Calculated transverse speed of sound, elastic constant C33, elastic constant C12 and c-axis thermal expansion coefficient at 300 K for crystals of space group P3m1

Using UPET with PET-OMAD-S, we computed the transverse speed of sound, elastic constant C33, elastic constant C12 and c-axis thermal expansion coefficient at 300 K of 10 crystals of space group P3m1. The table gives the values.

```
crystal    transverse speed of sound (km/s)  C33 (GPa)  C12 (GPa)  c-axis thermal expansion coefficient at 300 K (×10⁻⁶/K)
Al3As2P                                3.38        138         48                                                     2.39
AlBPN                                  5.80        385         91                                                     2.20
Ga2SbAs                                2.33        117         34                                                     1.79
MgZnBeTe3                              2.03         90         30                                                     7.23
MgBeSe2                                2.66        133         40                                                    16.88
ZnBeCdTe3                              1.90         96         30                                                    20.44
AlGa2N3                                4.47        381        117                                                     3.57
Al2InAs3                               2.63        121         42                                                     3.13
Al2SbAs                                2.70        115         40                                                    -2.34
SiSn                                   2.47        107         40                                                     6.64
```

There was a general trend in the table for the transverse speed of sound to be higher when the elastic constant C12 was higher. Comparing Al2InAs3 with Al2SbAs gave an exception. Al2InAs3 had a higher elastic constant C12, 42 GPa against 40 GPa, and still a transverse speed of sound that was lower, 2.63 km/s against 2.70 km/s. We split the table into the 5 crystals that contain aluminium and the rest. Their mean transverse speeds of sound were 3.80 km/s and 2.28 km/s.